The table covers 7 crystals of space group R-3m. Their net spin moments per atom were obtained from calculations with WC in GPAW. Structure relaxation was done separately, with PBEsol, before these calculations. The mean atomic mass is not a result of the calculations. It follows from the formula.

\begin{tabular}{lrr}
\hline
crystal & mean atomic mass (u) & net moment per atom (μB) \\
\hline
MnGa2Pt4Re & 145 & 0.617 \\
CsNiCl3 & 60 & 0.400 \\
Sc2Fe17C3 & 49 & 1.266 \\
Fe6AgSn4 & 83 & 1.121 \\
CsCoCl3 & 60 & 0.598 \\
CoO & 37 & 0.000 \\
CsMnCl3 & 59 & 1.000 \\
\hline
\end{tabular}

The largest net spin moment per atom belongs to Sc2Fe17C3 and the smallest net spin moment per atom to CoO. The net spin moment per atom does not follow the mean atomic mass in any clear way.